9 crystals that contain bismuth, band gap and effective electron mass. All values calculated with rVV10 in the unnamed plane-wave code.

```
crystal     structure  band gap (eV)  electron mass (mₑ)
Ca2TaBiO6        Pmm2           1.41                2.25
TaSn2BiO6        Pmm2           1.50                0.59
ScBiSb2Te6         Cm           0.57                0.35
BiTeF          P6_3mc           0.88                0.27
BiTeBr           Pnma           1.11                0.25
InBiTeS2           Pm           0.46                0.24
Bi4Te2SeS3         Pm           0.77                0.14
GeBi3SbTe7       P3m1           0.32                0.12
GeSnBi4Te8       C2/m           0.40                0.12
```

In most cases, the larger the band gap, the larger the effective electron mass. Compare BiTeBr and ScBiSb2Te6: band gap 1.11 eV against 0.57 eV, effective electron mass 0.25 mₑ against 0.35 mₑ. Here the larger band gap comes with an effective electron mass that is smaller.